A table of density and volume per atom for crystals of space group P-6m2

In this example, VASP and PBE+U were used to calculate the density and volume per atom for 7 crystals of space group P-6m2, and the results are collected in the table below. Only the mean atomic mass is not calculated here. It is simply derived from the formula of each crystal.

| crystal | density (g/cm³) | volume per atom (Å³) | mean atomic mass (u) |
|---|---|---|---|
| MgZnO2 | 4.49 | 11.24 | 30 |
| Sc2InCuO4 | 4.96 | 13.91 | 42 |
| Ti4TeS3 | 5.08 | 16.98 | 52 |
| Al2InCuO4 | 5.51 | 11.17 | 37 |
| Ti4TeO3 | 5.92 | 12.86 | 46 |
| Ti4TeSe3 | 6.11 | 18.89 | 69 |
| Ga2InCuO4 | 6.44 | 12.31 | 48 |

Among these crystals, Ti4TeSe3 has the largest volume per atom (18.89 Å³). The smallest value, 11.17 Å³, is found for Al2InCuO4. Next, compare volume per atom and mean atomic mass. In this table, a larger volume per atom usually goes along with a higher mean atomic mass.

Looking closely, Sc2InCuO4 and Ga2InCuO4 do not fit the pattern. The volume per atom is 13.91 Å³ for Sc2InCuO4 and 12.31 Å³ for Ga2InCuO4, while the mean atomic mass is 42 u for Sc2InCuO4 and 48 u for Ga2InCuO4, so the mean atomic mass of Sc2InCuO4 is lower. Splitting the table into two groups helps. Those that contain tellurium, 3 crystals in all, average 16.24 Å³ in volume per atom, compared with 12.16 Å³ for the rest.